### Table of elastic constant C12 and density for crystals of space group P3m1

Below are the elastic constant C12 and density of 10 crystals of space group P3m1. All values were calculated with SevenNet-0 in SevenNet.

```
crystal   C12 (GPa)  density (g/cm³)
Fe8ReW3       207.5           13.624
Nb2WCN2       191.8           10.194
LuY2ScO6      168.2            6.334
ZrWN          146.8           11.375
ZrSi5C6       138.7            3.694
InCoNi        136.7            9.209
Zn5CuO6       118.8            5.474
GaBP2          75.2            3.785
Al2GaP3        60.8            2.874
In6AsP5        39.9            4.739
```

Where the density was higher, the elastic constant C12 was usually higher too. One exception was Zn5CuO6: its density was higher than that of ZrSi5C6 (5.474 g/cm³ against 3.694 g/cm³), yet its elastic constant C12 was lower (118.8 GPa against 138.7 GPa). For the crystals that contain phosphorus, 3 in all, the mean elastic constant C12 came to 58.6 GPa. The others averaged 158.4 GPa.